# Poisson's ratio, density and shear modulus computed for crystals that contain zirconium

The table lists the Poisson's ratio, density and shear modulus of 12 crystals that contain zirconium. All values were calculated with SevenNet-0 in SevenNet 0.13.0.

```
crystal      structure  Poisson's ratio  density (g/cm³)  shear modulus (GPa)
ZrHf3W2N6           R3             0.31             13.3                103.8
ZrGeO4            Cmmm             0.29              5.5                 96.6
ZrHfN2          P4/nmm             0.35             10.3                 92.5
BaCaZr2O6        Fm-3m             0.27              5.1                 86.7
Mg2ZrSiO6           R3             0.27              4.2                 79.5
ZrNbCrN3          Imm2             0.39              7.1                 64.2
Zr2AlC        P6_3/mmc             0.33              5.2                 45.4
ZrHfW2Mo2         Imm2             0.40             12.4                 41.8
ZrHfTiGeO8          P2             0.39              5.5                 38.8
ZrHf3Mn8          P3m1             0.43             10.4                 26.2
ZrHf2Si3O12         P1             0.28              4.1                 24.7
Zr3Hf4Al         P-6m2             0.44              9.6                 12.8
```

Of the crystals listed, ZrHf3W2N6 has the highest density, at 13.3 g/cm³. The lowest density belongs to ZrHf2Si3O12, at 4.1 g/cm³. Where the density is higher, the Poisson's ratio is usually higher as well. ZrHf3W2N6 runs against this tendency when compared with Zr3Hf4Al. Its density is higher, with 13.3 g/cm³ as opposed to 9.6 g/cm³. Its Poisson's ratio, however, is lower, with 0.31 as opposed to 0.44. With 10.3 g/cm³ and 10.4 g/cm³, the densities of ZrHfN2 and ZrHf3Mn8 are close. Their Poisson's ratios of 0.35 and 0.43 are not.